Calculated band gaps for crystals of four elements

We ran HSEsol calculations in the unnamed code for 13 crystals of four elements. The table shows the resulting band gaps. The crystal structures were relaxed beforehand with another method, r2SCAN. The column with mean atomic mass is not a result of the calculations. It follows directly from the formula.

```json
[
  {"crystal": "MgHfAl2O6 (P4/mmm)", "band gap (eV)": 3.66, "mean atomic mass (u)": 35.28},
  {"crystal": "CaHfAl2O6 (P4/mmm)", "band gap (eV)": 3.57, "mean atomic mass (u)": 36.85},
  {"crystal": "SrHfAl2O6 (P4/mmm)", "band gap (eV)": 3.52, "mean atomic mass (u)": 41.61},
  {"crystal": "BaHfAl2O6 (P4/mmm)", "band gap (eV)": 3.44, "mean atomic mass (u)": 46.58},
  {"crystal": "AlInCu2O4 (P-3m1)", "band gap (eV)": 2.07, "mean atomic mass (u)": 41.61},
  {"crystal": "Al3InAsP3 (Pmm2)", "band gap (eV)": 1.97, "mean atomic mass (u)": 45.45},
  {"crystal": "YScAl2N4 (P4/mmm)", "band gap (eV)": 1.55, "mean atomic mass (u)": 30.48},
  {"crystal": "Al3BAsP3 (Pmm2)", "band gap (eV)": 1.49, "mean atomic mass (u)": 32.45},
  {"crystal": "Ba2ZrPbO6 (P4/mmm)", "band gap (eV)": 1.47, "mean atomic mass (u)": 66.91},
  {"crystal": "HgSnCO (R3m)", "band gap (eV)": 0.23, "mean atomic mass (u)": 86.83},
  {"crystal": "TaNb3P3N (Pm)", "band gap (eV)": 0.00, "mean atomic mass (u)": 70.82},
  {"crystal": "In5Sb2AsP2 (R3m)", "band gap (eV)": 0.00, "mean atomic mass (u)": 95.45},
  {"crystal": "AlInBiAs (R3m)", "band gap (eV)": 0.00, "mean atomic mass (u)": 106.43}
]
```

Going down a group gives this series: MgHfAl2O6 3.66 eV, CaHfAl2O6 3.57 eV, SrHfAl2O6 3.52 eV, BaHfAl2O6 3.44 eV. The band gap drops with every step. Crystals with a higher mean atomic mass tend to have a smaller band gap. Take SrHfAl2O6 and YScAl2N4. The mean atomic mass of SrHfAl2O6 is higher (41.61 u vs. 30.48 u), but its band gap is larger (3.52 eV vs. 1.55 eV). This goes against the trend. Split the table into two groups. The 4 crystals that contain hafnium have a mean band gap of 3.55 eV. The rest have a mean of 0.98 eV.